For 13 films with (001) faces we compute the mean nearest-neighbour distance, work function and density of states near the Fermi level with LDA, using VASP, and collect the results in the table below.

```
crystal        crystal structure                    film  mean nearest-neighbour distance (Å)  work function (eV)  DOS within 0.2 eV of the Fermi level (states/eV per atom)
W(001)                       bcc                   7.9 Å                               2.6470               4.442                                                        1.2
TiSi(001)                   Pnma                   4.9 Å                               2.4427               4.566                                                        1.2
Al(001)                      fcc                  14.1 Å                               2.8131               4.345                                                        0.4
CuS(001)                    Cmcm                   5.3 Å                               2.2127               5.762                                                        1.0
Co2NiSi6(001)               Immm                  16.8 Å                               2.2801               5.155                                                        0.4
VO2(001)                P4_2/mnm                   5.4 Å                               1.7791               5.329                                                        0.7
TiB(001)                    Pnma                   9.0 Å                               1.9980               3.908                                                        0.7
HfN(001)               rock salt                   4.5 Å                               2.1814               3.275                                                        0.5
Zr2Au(001)                I4/mmm                  17.1 Å                               2.9155               4.199                                                        1.0
MoSi2(001)                     –  8 Å, Si at the surface                               2.5142               4.613                                                        0.5
WSi2(001)                 I4/mmm                  15.6 Å                               2.5549               4.648                                                        0.4
HfC(001)               rock salt                   9.2 Å                               2.2409               4.242                                                        0.2
NiSi(001)                   Pnma                  13.7 Å                               2.2435               4.643                                                        0.4
```

In this table the mean nearest-neighbour distance and the work function show no clear relation.